PBEsol calculations with VASP 6.6.1 were performed for 17 crystals that contain cadmium, and the resulting mean nearest-neighbour distance, density and band gap are given in the table. The mean atomic mass column is determined by the formula of each crystal, not by the calculations.

```
crystal	structure	mean atomic mass (u)	mean nearest-neighbour distance (Å)	density (g/cm³)	band gap (eV)
CdPb	P4/mmm	159.8	3.292	10.2	0.000
CdPb3Te4	I4/mmm	155.6	3.112	8.1	0.000
CdHg2Se3	P3m1	125.1	2.651	7.2	0.000
HgCdSe2	P3m1	117.7	2.647	6.8	0.000
MgCdHg3Te5	Imm2	137.6	2.808	6.7	0.000
Zn2CdHg3S6	P3m1	86.4	2.430	6.2	0.195
CdAg2SnTe2Se2	C2	107.5	2.647	6.0	0.000
Cd4Te3Se	Cc	113.9	2.727	5.8	0.484
Mg2ZnCdO4	P4mm	36.3	2.095	5.7	0.603
CdSnS2	Pmmm	73.8	2.740	5.6	0.000
Cd2PbSeS2	P3m1	95.9	2.608	5.6	1.136
BeCd3Se4	P-43m	82.8	2.401	5.5	1.111
MnCdTe2	Pmn2_1	105.6	2.721	5.4	0.182
Cd4SeS3	Pmm2	78.1	2.539	5.1	0.792
Zn3Cd5S8	Cm	63.4	2.400	4.7	1.257
MgCd3S4	R3m	61.2	2.494	4.2	1.344
Mg3Cd3P4	P-42m	53.4	2.602	4.0	0.411
```

A larger band gap is generally accompanied by a lower density, although the trend is not strict. One counterexample is found in Cd2PbSeS2, whose band gap is larger than that of Mg3Cd3P4 (1.136 eV against 0.411 eV) while its density is higher (5.6 g/cm³ against 4.0 g/cm³).